# Table of surface energy and mean nearest-neighbour distance for films with (100) faces

For 10 films with (100) faces, the surface energy and mean nearest-neighbour distance were calculated with MACE-MPA-0 using MACE 0.3.16. The results are given in the table below.

| crystal | crystal structure | film | surface energy (J/m²) | mean nearest-neighbour distance (Å) |
|---|---|---|---|---|
| HfW(100) | Cmmm | 8.3 Å | 2.10 | 2.77 |
| GaInTeSe(100) | C2 | 8.4 Å | 0.08 | 2.65 |
| NdAu2Si2(100) | I4/mmm | 4.3 Å | 0.95 | 2.62 |
| NbAsP(100) | C2/m | 8.0 Å | 1.39 | 2.56 |
| CaMnSi(100) | P4/nmm | 9.7 Å | 1.10 | 2.54 |
| CoNi4(100) | C2/m | 10.6 Å | 2.77 | 2.44 |
| Fe4Ni(100) | C2/m | 5.8 Å | 2.67 | 2.38 |
| Al2GaP2N(100) | I-4m2 | 7.3 Å | 0.81 | 2.10 |
| Ti2O3(100) | Pnma | 15.8 Å | 0.74 | 2.02 |
| GeO2(100) | rutile | 8.9 Å | 0.90 | 1.87 |

Among these crystals, the mean nearest-neighbour distance reached its maximum of 2.77 Å for HfW(100) and its minimum of 1.87 Å for GeO2(100). In this set of crystals, the surface energy varied without any apparent dependence on the mean nearest-neighbour distance.